The table below lists the density, minimum direct gap and mean nearest-neighbour distance of 8 crystals that contain barium, all calculated with PBE in VASP 6.6.1.

```
crystal             structure  density (g/cm³)  minimum direct gap (eV)  mean nearest-neighbour distance (Å)
BaMgTe4                P2_1/c            5.092                     1.14                                2.965
Ba2HfS4                I4/mmm            4.938                     1.04                                2.686
BaAgF3       cubic perovskite            5.250                     2.14                                2.475
Ba4Zr5PbO15            P4/mmm            6.419                     3.29                                2.282
BaMgZrHfO6               Pmmm            6.114                     1.94                                2.240
BaHfO2F2                  R3m            7.149                     4.61                                2.213
Ba3ZrTi2O9               Cmmm            5.955                     2.13                                2.177
BaMgF4                 Pmn2_1            4.236                     5.81                                2.132
```

Knowing the minimum direct gap of a crystal in this table does not say much about its density. The density ranges from 4.236 g/cm³ for BaMgF4 up to 7.149 g/cm³ for BaHfO2F2.